Crystals that contain barium: formation energy, transverse speed of sound and longitudinal speed of sound

The table lists the formation energy, transverse speed of sound and longitudinal speed of sound of 7 crystals that contain barium. All values were calculated with MACE-MPA-0+D3(BJ) in MACE.

```
crystal     structure  formation energy (eV/atom)  transverse speed of sound (km/s)  longitudinal speed of sound (km/s)
Ba2SrSn3O9       Cmmm                     -2.4642                               3.6                                 6.2
BaCaTi2O6        P4mm                     -3.3111                               3.3                                 6.3
Ba3Zr2TiO9      P-3m1                     -3.4141                               3.9                                 6.8
Ba3SrO8          Immm                     -2.1360                               2.5                                 4.9
BaSr4O5          Immm                     -2.9216                               3.2                                 5.5
BaCaTi2O6       Fm-3m                     -3.2997                               4.7                                 8.2
BaCaO4         P2_1/c                     -2.1335                               2.6                                 5.4
```

The formation energy and the longitudinal speed of sound tend to move in opposite directions. A higher formation energy mostly goes with a lower longitudinal speed of sound. Compare Ba2SrSn3O9 and BaSr4O5. Ba2SrSn3O9 has a higher formation energy, -2.4642 eV/atom against -2.9216 eV/atom. Yet its longitudinal speed of sound is higher, 6.2 km/s against 5.5 km/s.

Some of these crystals exist only on paper. Calculations of this kind do not show which ones can be made.